Calculations with SevenNet-l3i5+D3(BJ) in SevenNet provided the Young's modulus, maximum zone-centre phonon frequency without LO shift and bulk modulus for the 16 crystals of three elements in the following table.

\begin{tabular}{lrrrr}
\hline
crystal & structure & Young's modulus (GPa) & max. phonon at Γ, no LO shift (cm⁻¹) & bulk modulus (GPa) \\
\hline
HfGe5N8 & R-3m & 310 & 792.85 & 205.9 \\
Zr3HfO8 & Immm & 228 & 768.82 & 205.7 \\
MgTiO3 & cubic perovskite & 223 & 638.91 & 188.7 \\
Mg4HgO5 & Immm & 177 & 586.53 & 156.5 \\
LaScF6 & P-3m1 & 87 & 578.45 & 88.8 \\
TiSnO3 & P4mm & 94 & 794.98 & 68.2 \\
Ca4PdS6 & R-3c & 64 & 292.04 & 57.6 \\
MgZnSe2 & R3m & 40 & 291.35 & 53.3 \\
MoTeSe & P-6m2 & 44 & 324.64 & 46.1 \\
HfSeS & P3m1 & 63 & 318.67 & 43.8 \\
ZnI2O6 & P3 & 52 & 742.02 & 39.5 \\
Li3AgCl4 & R-3m & 35 & 404.27 & 35.8 \\
GaInSe2 & P6\_3mc & 32 & 257.79 & 31.2 \\
Na2PbO2 & P2\_12\_12\_1 & 42 & 528.12 & 23.3 \\
HfTiCl8 & P2 & 20 & 416.24 & 13.7 \\
ZrPbBr6 & P312 & 10 & 213.43 & 10.4 \\
\hline
\end{tabular}

The maximum zone-centre phonon frequency without LO shift ranges from 213.43 cm⁻¹ for ZrPbBr6 to 794.98 cm⁻¹ for TiSnO3. In general, a higher Young's modulus goes with a higher maximum zone-centre phonon frequency without LO shift in this table, though not in every case. One case against the tendency: Ca4PdS6, with a higher Young's modulus than Na2PbO2 (64 GPa against 42 GPa), has a maximum zone-centre phonon frequency without LO shift of 292.04 cm⁻¹, which is lower than the 528.12 cm⁻¹ of Na2PbO2. The 6 crystals that contain oxygen have a mean maximum zone-centre phonon frequency without LO shift of 676.56 cm⁻¹, while the others average 388.97 cm⁻¹.